**Elastic constant C44 and bulk modulus of crystals that contain selenium**

The table lists elastic constant C44 and bulk modulus for 8 crystals that contain selenium. All values were calculated with PET-OMat-S in UPET 0.3.1.

| crystal | structure | C44 (GPa) | bulk modulus (GPa) |
|---|---|---|---|
| NaLiCu2Se2 | P4mm | 18 | 31 |
| Hg5TeSe2S2 | R3m | 13 | 41 |
| Sn3PbSe4 | Pm-3m | 12 | 46 |
| CrCdSe2 | R3m | 6 | 48 |
| ZnCdSe2 | R3m | 18 | 48 |
| Zn6Te3SeS2 | P31m | 18 | 51 |
| SrCd3Se4 | Pm-3m | 22 | 53 |
| Cu6Te2SeS3 | P3m1 | 11 | 70 |

Here the elastic constant C44 varies without a clear connection to the bulk modulus.

These results say nothing about whether each crystal can be made. A few exist only on paper.